Mean nearest-neighbour distance and formation energy in a set of crystals of space group C2/m

For 17 crystals of space group C2/m, the mean nearest-neighbour distance and formation energy given below were calculated with MACE-MPA-0 using MACE 0.3.16. The formula alone fixes the mean atomic mass, so this column is not a calculated result.

| crystal | mean atomic mass (u) | mean nearest-neighbour distance (Å) | formation energy (eV/atom) |
|---|---|---|---|
| ZrTiO4 | 33.85 | 1.93 | -3.35 |
| MgHfO3 | 50.16 | 1.98 | -3.31 |
| Mg5HgO6 | 34.84 | 2.09 | -2.32 |
| Mg2SiSn2O8 | 34.01 | 1.93 | -2.22 |
| Ba2PbBiO6 | 78.68 | 2.32 | -1.92 |
| NbNO | 40.97 | 1.95 | -1.73 |
| Sc3AlN4 | 27.23 | 2.17 | -1.71 |
| Sc6InN7 | 34.47 | 2.22 | -1.64 |
| Ta5Cr2WN8 | 81.54 | 2.15 | -0.77 |
| KHgS | 90.58 | 2.86 | -0.63 |
| HfTiSi4 | 56.45 | 2.52 | -0.57 |
| RbSb2 | 109.66 | 3.19 | -0.29 |
| GeSnTe2 | 111.63 | 3.05 | -0.20 |
| Mg2Zn | 38.00 | 2.81 | -0.04 |
| CuAu7 | 180.29 | 2.86 | 0.00 |
| CoWMo2 | 108.67 | 2.61 | 0.18 |
| CoCu2Ag | 73.47 | 2.59 | 0.25 |

CoCu2Ag has the highest formation energy in the table, 0.25 eV/atom, and ZrTiO4 the lowest, -3.35 eV/atom. Comparing any two crystals, the one with the larger mean nearest-neighbour distance usually has the higher formation energy too.

For RbSb2 and CoCu2Ag, the mean nearest-neighbour distance is 3.19 Å and 2.59 Å, and the formation energy is -0.29 eV/atom and 0.25 eV/atom. Here the crystal with the larger mean nearest-neighbour distance has the lower formation energy, against the tendency. A second case of this kind involves Ba2PbBiO6 and Ta5Cr2WN8. Here Ba2PbBiO6 has the larger mean nearest-neighbour distance (2.32 Å versus 2.15 Å), and still the formation energy of Ba2PbBiO6, -1.92 eV/atom, is lower than that of Ta5Cr2WN8, -0.77 eV/atom.

Some of the crystals here exist only on paper. Calculations of this type do not decide whether they can be made.